This section reports calculated transverse speed of sound, volume per atom and longitudinal speed of sound for 9 crystals that contain yttrium. All values come from SevenNet-l3i5 calculations carried out in SevenNet 0.13.0.

| crystal | structure | transverse speed of sound (km/s) | volume per atom (Å³) | longitudinal speed of sound (km/s) |
|---|---|---|---|---|
| NaLiY2Te4 | Cm | 1.694 | 30.70 | 2.94 |
| Y2GaN3 | P3m1 | 1.966 | 16.27 | 5.30 |
| YNiRh4 | Cmmm | 2.584 | 16.63 | 5.33 |
| LaYFe2O6 | P-3m1 | 3.026 | 13.78 | 6.33 |
| YScGaN3 | Cm | 3.146 | 14.37 | 6.26 |
| YScGaInN4 | P2/m | 3.272 | 12.45 | 6.67 |
| YScIn2N4 | P2/m | 3.453 | 13.11 | 6.51 |
| YScIn2N4 | P1 | 3.571 | 13.12 | 6.47 |
| YScAlN3 | P3m1 | 4.365 | 11.57 | 7.91 |

On balance, a higher longitudinal speed of sound goes with a smaller volume per atom in this set. YNiRh4 and Y2GaN3 illustrate an exception: the longitudinal speed of sound of YNiRh4 (5.33 km/s) is higher than that of Y2GaN3 (5.30 km/s), but the volume per atom of YNiRh4 (16.63 Å³) is larger than that of Y2GaN3 (16.27 Å³). The largest volume per atom in the table belongs to NaLiY2Te4 (30.70 Å³). The smallest volume per atom belongs to YScAlN3 (11.57 Å³). Among the crystals that contain nitrogen, 6 in all, the mean volume per atom comes to 13.48 Å³, whereas the other entries give a mean of 20.37 Å³.